# The minimum optical phonon frequency and elastic constant C12 of crystals that contain titanium

This table covers 10 crystals that contain titanium. For each, the minimum optical phonon frequency and elastic constant C12 were computed with r2SCAN+rVV10. The unnamed code was used.

| crystal | structure | min. optical phonon at Γ (cm⁻¹) | C12 (GPa) |
|---|---|---|---|
| Mg2ZrTiO6 | P4/mmm | −314.49 | 172.7 |
| MgTiO3 | R3c | 252.55 | 133.5 |
| SrTiO3 | cubic perovskite | −41.24 | 109.2 |
| Ba2TiPbO6 | Fm-3m | 74.44 | 93.6 |
| HfTiPb2O6 | P4mm | 40.49 | 89.8 |
| Ba2TiPbO6 | P4mm | 84.26 | 88.0 |
| TiSnSeS3 | P3m1 | 27.20 | 33.8 |
| TiAsCl | P3m1 | 131.60 | 25.1 |
| Cs2TiBr3Cl3 | R3m | 49.49 | 9.9 |
| TiSiS4 | P-4m2 | 41.31 | −0.8 |

In this table, no clear relation is seen between minimum optical phonon frequency and elastic constant C12. By convention, an imaginary phonon frequency is written here as a negative number. Any structure with such a frequency is taken to be unstable in this form.